**Results for crystals that contain sulfur: band gap and effective electron mass**

For 12 crystals that contain sulfur, the band gap and effective electron mass were calculated with SCAN using GPAW. The results are tabulated below. Geometry: relaxed with PBE prior to the calculations recorded here. Unlike the other columns, the mean atomic mass followed directly from the formula.

```
crystal       structure  band gap (eV)  mean atomic mass (u)  electron mass (mₑ)
MgHg3S4            Amm2          0.411                    94                0.06
Cd3SnSe2S2         P3m1          1.112                    85                0.24
AgHgAsS3             Cc          1.403                    80                0.54
In2HgS4          spinel          0.697                    80                0.07
BeCd3Se2S2         P3m1          1.384                    71                0.16
ZnIn4HgS8         F-43m          1.082                    70                0.10
SrAgAsS3             Cc          2.246                    61                0.72
GaIn3S6              R3          0.614                    61                0.08
ZnIn2S4          spinel          1.604                    60                0.14
ZnS         zinc blende          2.499                    49                0.19
Al3GaS6              R3          2.189                    34                0.72
Na2LiS3            Amm2          0.953                    25                0.36
```

- The table showed a tendency for the effective electron mass to be larger in crystals whose band gap was larger.
- ZnIn2S4 and Na2LiS3 were one exception. Although ZnIn2S4 had the larger band gap (1.604 eV, against 0.953 eV for Na2LiS3), its effective electron mass of 0.14 mₑ was smaller than the 0.36 mₑ of Na2LiS3.
- Another exception was found for ZnS and AgHgAsS3. ZnS showed a larger band gap than AgHgAsS3, 2.499 eV against 1.403 eV, while its effective electron mass was smaller, 0.19 mₑ against 0.54 mₑ.